A table of point defects in crystals that contain niobium and their density of states near the Fermi level and distance to the site's neighbours

Here are 16 point defects in crystals that contain niobium with their density of states near the Fermi level and distance to the site's neighbours. None of these numbers were measured. They come from r2SCAN calculations run in VASP.

| crystal | crystal structure | defect | DOS within 0.4 eV of the Fermi level (states/eV per atom) | mean distance to neighbours (Å) |
|---|---|---|---|---|
| Nb3In | Pm-3n | Pb-doped, cell of 32 atoms | 1.2 | 2.988 |
| Nb3Si | Pm-3n | Sn-doped, cell of 32 atoms | 1.0 | 2.946 |
| NbCr2 | cubic Laves | Sb-doped, cell of 24 atoms | 0.9 | 2.616 |
| Nb3As | Pm-3n | 25% Ge | 0.8 | 2.867 |
| TaNbC2 | P-6m2 | 25% Hf | 0.6 | 2.329 |
| NbRh3 | Cu3Au type | 4.17% Pd | 0.6 | 2.752 |
| Nb4C3N | P-6m2 | 8.33% W | 0.6 | 2.225 |
| TiNbGe2 | Cmmm | 12.5% Ta | 0.5 | 2.621 |
| Nb2SnC | P6_3/mmc | 25% N | 0.5 | 2.174 |
| TaNbCN | P3m1 | 11.1% Se | 0.5 | 2.452 |
| TaNbC | P3m1 | 25% V | 0.3 | 2.095 |
| Nb3B2 | P4/mbm | O-doped, cell of 30 atoms | 0.3 | 2.148 |
| TiNbC2 | R-3m | B-doped, cell of 28 atoms | 0.3 | 2.238 |
| KNb4O5F | P4/mmm | B-doped, cell of 33 atoms | 0.3 | 2.126 |
| Nb3VN4 | P-6m2 | 6.25% C | 0.3 | 2.187 |
| ZrNbCN | R3m | 25% S | 0.2 | 2.511 |

In most cases, the crystal with the higher density of states near the Fermi level also has the larger distance to the site's neighbours. Nb2SnC with 25% N and ZrNbCN with 25% S go against the trend. The density of states near the Fermi level is 0.5 states/eV per atom for Nb2SnC with 25% N and 0.2 states/eV per atom for ZrNbCN with 25% S. But the distance to the site's neighbours is 2.174 Å for Nb2SnC with 25% N and 2.511 Å for ZrNbCN with 25% S, so it is smaller for Nb2SnC with 25% N.